**Longitudinal speed of sound, refractive index and transverse speed of sound of crystals that contain lithium**

For 8 crystals that contain lithium, the longitudinal speed of sound, refractive index and transverse speed of sound were calculated with PBEsol, using VASP 6.6.1, and the results are collected in the following table.

| crystal | structure | longitudinal speed of sound (km/s) | long-wavelength refractive index | transverse speed of sound (km/s) |
|---|---|---|---|---|
| KLi3I4 | Pm-3m | 2.909 | 1.944 | 1.645 |
| LiInO2 | P4_12_12 | 4.506 | 1.975 | 2.149 |
| K4Li4TeS3 | I4mm | 4.420 | 1.995 | 2.575 |
| Li8SeS3 | Pm-3m | 6.373 | 2.023 | 3.945 |
| LiHgAs3O6 | R3 | 2.985 | 2.026 | 1.619 |
| LiGaS2 | I-42d | 5.058 | 2.240 | 2.691 |
| BaCaLi2H6 | Fm-3m | 6.056 | 2.329 | 4.018 |
| LiTaO3 | P4/mbm | 6.606 | 2.337 | 3.928 |

- The highest refractive index is found for LiTaO3 and the lowest for KLi3I4.
- On the whole, the crystals with the higher longitudinal speed of sound are also those with the higher refractive index.
- Compare LiInO2 with LiHgAs3O6. The longitudinal speed of sound is higher for LiInO2 (4.506 km/s, against 2.985 km/s), while the refractive index of LiInO2 is lower (1.975, against 2.026).